Here are the outward shift of the neighbours and maximum shift of a host atom for 11 point defects in crystals that contain germanium. All values were calculated with PET-MAD-S 1.6, using UPET 0.3.1.

```
crystal      crystal structure                                                                                                 defect  mean outward shift of neighbours (Å)  max. shift of a host atom (Å)
Ge3C                    P6_3mc                                                             Ge vacancy (next to 3 C), cell of 31 atoms                                 0.003                          2.123
GeSb2Te4                     –                                                     Te vacancy (next to 3 Ge), sheet, cell of 27 atoms                                 0.219                          0.463
GeSn               zinc blende                                                                           Ge vacancy, cell of 31 atoms                                −0.408                          0.408
Si3Ge2Sn3C4                 Cm                                                             Sn vacancy (next to 4 C), cell of 35 atoms                                 0.385                          0.403
GeSn2C                   P-4m2                                                                     C-on-Ge antisite, cell of 32 atoms                                −0.318                          0.326
GeSe                       R3m                                                                    Se-on-Ge antisite, cell of 32 atoms                                 0.247                          0.253
SnGeSiC                 P6_3mc                                                                    Si-on-Sn antisite, cell of 32 atoms                                −0.203                          0.203
TaGe2                   P6_222                                                                    Ta-on-Ge antisite, cell of 27 atoms                                 0.015                          0.131
SiGeSn2                   P3m1                                                                    Ge-on-Si antisite, cell of 36 atoms                                 0.060                          0.062
SiGe                  wurtzite                                                                    Ge-on-Si antisite, cell of 36 atoms                                 0.042                          0.043
Si3Ge                     P3m1  Ge-on-Si antisite (next to 1 Ge and 3 Si), −1.5% biaxial strain in the (0001) plane, cell of 36 atoms                                 0.036                          0.037
```

Of all the crystals here, the Ge vacancy in Ge3C has the largest maximum shift of a host atom (2.123 Å), while the Ge-on-Si antisite in Si3Ge has the smallest (0.037 Å). I don't see a clear connection between the maximum shift of a host atom and the outward shift of the neighbours in these results. Although the Ge vacancy in GeSn and the Sn vacancy in Si3Ge2Sn3C4 are close in maximum shift of a host atom (0.408 Å against 0.403 Å), their outward shifts of the neighbours are well apart, at −0.408 Å and 0.385 Å.